For 8 point defects in crystals that contain tantalum, we calculated the outward shift of the neighbours, defect formation energy and maximum shift of a host atom with PET-OMAD-S, using UPET, and collect the results here.

<table>
<tr><th>crystal</th><th>crystal structure</th><th>defect</th><th>mean outward shift of neighbours (Å)</th><th>defect formation energy (eV)</th><th>max. shift of a host atom (Å)</th></tr>
<tr><td>TaSi3Ge2C2</td><td>Pm</td><td>C vacancy (3-fold site), cell of 31 atoms</td><td>−0.07</td><td>1.6</td><td>0.241</td></tr>
<tr><td>ZrTaSi2</td><td>R-3m</td><td>Si vacancy, cell of 27 atoms</td><td>0.01</td><td>2.2</td><td>0.136</td></tr>
<tr><td>TaN</td><td>WC type</td><td>Ta vacancy, cell of 35 atoms</td><td>0.09</td><td>−0.3</td><td>0.129</td></tr>
<tr><td>Ta7Nb9</td><td>Pm-3m</td><td>Ta vacancy (site 1 of 3), cell of 31 atoms</td><td>−0.10</td><td>2.5</td><td>0.099</td></tr>
<tr><td>Ta3NbC4</td><td>P4/mmm</td><td>Ta vacancy (site 2 of 2), cell of 31 atoms</td><td>0.00</td><td>4.3</td><td>0.085</td></tr>
<tr><td>TaNbP2</td><td>Cm</td><td>Ta vacancy (site 1 of 3), cell of 35 atoms</td><td>−0.03</td><td>3.6</td><td>0.063</td></tr>
<tr><td>TaNb3N4</td><td>P-6m2</td><td>N vacancy (next to 6 Nb), cell of 31 atoms</td><td>−0.02</td><td>2.3</td><td>0.028</td></tr>
<tr><td>TaNb2CN2</td><td>P3m1</td><td>Ta-on-Nb antisite (next to 6 N), cell of 24 atoms</td><td>−0.01</td><td>−0.1</td><td>0.016</td></tr>
</table>

Of all entries, the C vacancy in TaSi3Ge2C2 has the largest maximum shift of a host atom, at 0.241 Å, and the Ta-on-Nb antisite in TaNb2CN2 the smallest, at 0.016 Å. For these crystals, knowing the maximum shift of a host atom says little about the defect formation energy. Averaged over the 5 entries that contain niobium, the maximum shift of a host atom is 0.058 Å. For the rest it is 0.169 Å. Each defect is neutral, with its energy given for atoms exchanged with the pure elements.